## Table of crystals of space group Pm-3m with formation energy and shear modulus

The table holds 10 crystals of space group Pm-3m. It lists their formation energy and shear modulus. UPET was used to compute these with PET-OMat-S.

| crystal | formation energy (eV/atom) | shear modulus (GPa) |
|---|---|---|
| Mn3GaC | -0.183 | 82.2 |
| Mg3PCl3 | -1.490 | 35.9 |
| Hg3PbS4 | -0.084 | 21.6 |
| Al4Te3S | -0.210 | 24.8 |
| Li8SeS3 | -1.334 | 29.8 |
| Sr3AsBr3 | -1.928 | 19.4 |
| Ni3RuSi8 | -0.370 | 42.0 |
| Y4PN3 | -1.475 | 86.9 |
| Sc3PbC | -0.700 | 76.3 |
| Ni3AgN | -0.001 | 63.2 |

In this table, the formation energy and the shear modulus show no clear relation. Consider the 3 crystals that contain sulfur. On average their shear modulus is 25.4 GPa. The other crystals average 58.0 GPa.